# Table of mean nearest-neighbour distance and bulk modulus for crystals that contain phosphorus

Below are 6 crystals that contain phosphorus with their mean nearest-neighbour distance and bulk modulus. The values come from revPBE calculations run in SIESTA.

```json
[
  {"crystal": "GaBP2 (P-4m2)", "mean nearest-neighbour distance (Å)": 2.142, "bulk modulus (GPa)": 100},
  {"crystal": "MgSnP2 (P3m1)", "mean nearest-neighbour distance (Å)": 2.538, "bulk modulus (GPa)": 48},
  {"crystal": "InBP2 (P-4m2)", "mean nearest-neighbour distance (Å)": 2.210, "bulk modulus (GPa)": 86},
  {"crystal": "Al3P2N (P3m1)", "mean nearest-neighbour distance (Å)": 2.158, "bulk modulus (GPa)": 92},
  {"crystal": "Al2PN (P-4m2)", "mean nearest-neighbour distance (Å)": 2.089, "bulk modulus (GPa)": 110},
  {"crystal": "Al3As2P (P3m1)", "mean nearest-neighbour distance (Å)": 2.447, "bulk modulus (GPa)": 70}
]
```

The mean nearest-neighbour distance is largest for MgSnP2, at 2.538 Å, and smallest for Al2PN, at 2.089 Å. The order by bulk modulus is the order by mean nearest-neighbour distance turned around, for every crystal in the table.